## Numerical experiment: Debye temperature, longitudinal speed of sound and minimum optical phonon frequency of crystals that contain iridium

In this experiment 16 crystals that contain iridium were calculated with SevenNet-l3i5 in SevenNet, and their Debye temperature, longitudinal speed of sound and minimum optical phonon frequency are set out below. The column of mean atomic mass derives from the formula alone, not from the calculations.

| crystal | elastic Debye temperature (K) | longitudinal speed of sound (km/s) | min. optical phonon at Γ (cm⁻¹) | mean atomic mass (u) |
|---|---|---|---|---|
| AlIrO4 (I4_1md) | 566.8 | 7.014 | 151.8 | 47.20 |
| Al8Ni5Cu2Ir (Cmmm) | 312.6 | 5.393 | 43.0 | 51.79 |
| CoNiIrSi6 (I4mm) | 322.3 | 5.764 | 90.8 | 53.15 |
| Al4Co2NiIr (Pmm2) | 413.6 | 5.932 | 75.9 | 59.59 |
| Ni3IrSi3Ge (Pm) | 343.1 | 5.307 | 111.1 | 65.65 |
| TiIrRu2Si4 (Pm) | 344.5 | 5.554 | 102.0 | 69.32 |
| Co5Ir (Amm2) | 395.7 | 5.164 | 54.9 | 81.15 |
| Co2Ir (P-3m1) | 409.1 | 5.492 | 67.1 | 103.36 |
| CoCuRhIr (P3m1) | 290.4 | 4.520 | 59.1 | 104.40 |
| Ta2Al3Ir (P6_3/mmc) | 304.3 | 4.814 | 52.0 | 105.84 |
| Cu2AgIr (C2/m) | 276.4 | 4.236 | 83.1 | 106.80 |
| CoIrMo (Imma) | 383.9 | 5.377 | -96.3 | 115.70 |
| IrRu5 (R32) | 361.6 | 5.665 | 98.3 | 116.26 |
| Ni4Ir5 (I4/mmm) | 351.4 | 4.792 | 88.5 | 132.87 |
| Ta2IrW (Heusler) | 199.6 | 4.198 | 21.4 | 184.49 |
| PtIrW2 (Pmm2) | 224.5 | 4.396 | 45.0 | 188.75 |

Sorting the table by longitudinal speed of sound shows the Debye temperature increasing for the most part. CoNiIrSi6 and Co5Ir do not fit the pattern. With 5.764 km/s, CoNiIrSi6 has a higher longitudinal speed of sound than Co5Ir with 5.164 km/s, yet the Debye temperature of CoNiIrSi6 (322.3 K) is lower than that of Co5Ir (395.7 K).

Al8Ni5Cu2Ir and Ni4Ir5 likewise depart from the tendency. With 5.393 km/s against 4.792 km/s, Al8Ni5Cu2Ir has the higher longitudinal speed of sound, but its Debye temperature (312.6 K) is lower than that of Ni4Ir5 (351.4 K). For the 4 crystals that contain aluminium, the mean longitudinal speed of sound comes to 5.788 km/s. The remaining crystals average 5.039 km/s.

Any negative phonon frequency in the table is to be read as an imaginary frequency. It indicates that the structure is unstable in this form.